Table of elastic constant C11 and lattice parameter a for crystals with the cubic perovskite structure

The 12 crystals with the cubic perovskite structure below are listed with their elastic constant C11 and lattice parameter a, computed by PBEsol in VASP.

| crystal | C11 (GPa) | a (Å) |
|---|---|---|
| LuCuO3 | 386.8 | 3.7176 |
| YVO3 | 372.6 | 3.7701 |
| SrWO3 | 423.2 | 3.9730 |
| KMgF3 | 141.7 | 3.9846 |
| SrSnO3 | 306.8 | 4.0640 |
| SrHfO3 | 375.5 | 4.0959 |
| BaSnO3 | 283.8 | 4.1249 |
| BaNaF3 | 150.2 | 4.1898 |
| TlBiO3 | 213.1 | 4.2448 |
| PbBiO3 | 231.3 | 4.3137 |
| CaTlF3 | 119.4 | 4.4285 |
| CsGeCl3 | 67.2 | 5.2107 |

No crystal in the table exceeds CsGeCl3 in lattice parameter a (5.2107 Å), and none falls below LuCuO3 (3.7176 Å). Crystals with a higher elastic constant C11 tend to have a smaller lattice parameter a. Counter to this, BaSnO3 combines a higher elastic constant C11 than KMgF3 (283.8 GPa against 141.7 GPa) with a larger lattice parameter a (4.1249 Å against 3.9846 Å). PbBiO3 and BaNaF3 also depart from the tendency. PbBiO3 has the higher elastic constant C11 (231.3 GPa against 150.2 GPa), but its lattice parameter a, 4.3137 Å, is larger than that of BaNaF3, 4.1898 Å. The 8 crystals that contain oxygen have a mean lattice parameter a of 4.0380 Å, the remaining ones 4.4534 Å.